The table below lists the minimum direct gap, formation energy, mean nearest-neighbour distance and density of 8 crystals of three elements, calculated at the PBE level with GPAW.

| crystal | minimum direct gap (eV) | formation energy (eV/atom) | mean nearest-neighbour distance (Å) | density (g/cm³) |
|---|---|---|---|---|
| CaMgS2 (R-3m) | 3.53 | -1.781 | 2.70 | 2.60 |
| Li3SbTe4 (I-42m) | 0.83 | -0.522 | 2.75 | 4.13 |
| LaY3O6 (R3) | 4.52 | -3.499 | 2.26 | 5.42 |
| K2HCl (P4/mbm) | 3.85 | -1.009 | 2.89 | 1.85 |
| Cd3Te2Se (P6_3mc) | 0.29 | -0.501 | 2.77 | 5.51 |
| Sr4Bi2O (I4/mmm) | 1.02 | -1.479 | 2.91 | 5.76 |
| Mg4TeSe3 (P-43m) | 2.11 | -1.147 | 2.63 | 3.35 |
| ZrTi3O8 (P3m1) | 3.41 | -3.052 | 1.83 | 1.92 |

For formation energy, the extremes are Cd3Te2Se at -0.501 eV/atom and LaY3O6 at -3.499 eV/atom, the former being the highest and the latter the lowest in the table. A higher formation energy tends to go with a smaller minimum direct gap, although not in every case. This does not hold for every pair. K2HCl has the higher formation energy (-1.009 eV/atom against -1.479 eV/atom for Sr4Bi2O), yet its minimum direct gap is larger: 3.85 eV against 1.02 eV.